The table lists the surface energy and mean nearest-neighbour distance of 9 films with (110) faces. All values come from calculations with SevenNet-0 in SevenNet.

```
crystal        crystal structure    film  surface energy (J/m²)  mean nearest-neighbour distance (Å)
MnFeB8(110)                 P2/m   5.0 Å                    1.8                                 1.75
TiCrN2(110)               P4/mmm   8.3 Å                    0.8                                 1.99
AlAs(110)            zinc blende   6.1 Å                    0.6                                 2.43
AlIr(110)              CsCl type  16.9 Å                    1.7                                 2.56
CrFeCoGe(110)              F-43m   6.0 Å                    1.8                                 2.37
Ni2AuSn(110)             Heusler   6.5 Å                    1.0                                 2.61
MnRhSb(110)         half-Heusler   4.2 Å                    1.3                                 2.58
FeRh(110)              CsCl type   8.4 Å                    1.5                                 2.54
NiIr(110)                 P4/mmm  11.3 Å                    2.3                                 2.56
```

Knowing the mean nearest-neighbour distance of a crystal here says little about its surface energy.